A table of films that contain nitrogen with their work function and density of states near the Fermi level

The table below lists the work function and density of states near the Fermi level of 6 films that contain nitrogen, all calculated with vdW-DF-cx in SIESTA 5.4.2. Keep in mind that the geometries come from an earlier relaxation with PBE.

| crystal | crystal structure | film | work function (eV) | DOS within 0.2 eV of the Fermi level (states/eV per atom) |
|---|---|---|---|---|
| CoN(110) | zinc blende | 4.5 Å | 5.05 | 0.700 |
| MoN(11-20) | P6_3/mmc | 7.1 Å | 4.16 | 0.604 |
| TiMoN2(10-10) | P-3m1 | 9.9 Å | 4.09 | 0.437 |
| NbN(11-20) | NiAs type | 4.5 Å | 3.74 | 0.785 |
| Hf5CN4(110) | I4/m | 10.2 Å | 2.36 | 0.319 |
| Zr2HfCN2(001) | Immm | 19.6 Å | 2.14 | 0.284 |

The work function ranges from 2.14 eV for Zr2HfCN2(001) up to 5.05 eV for CoN(110). As a rule, density of states near the Fermi level and work function move together in this table. A higher density of states near the Fermi level tends to come with a larger work function, though not in every case. A departure from this is found for NbN(11-20) and MoN(11-20). Although the density of states near the Fermi level of NbN(11-20) is higher (0.785 states/eV per atom versus 0.604 states/eV per atom), its work function is smaller (3.74 eV versus 4.16 eV).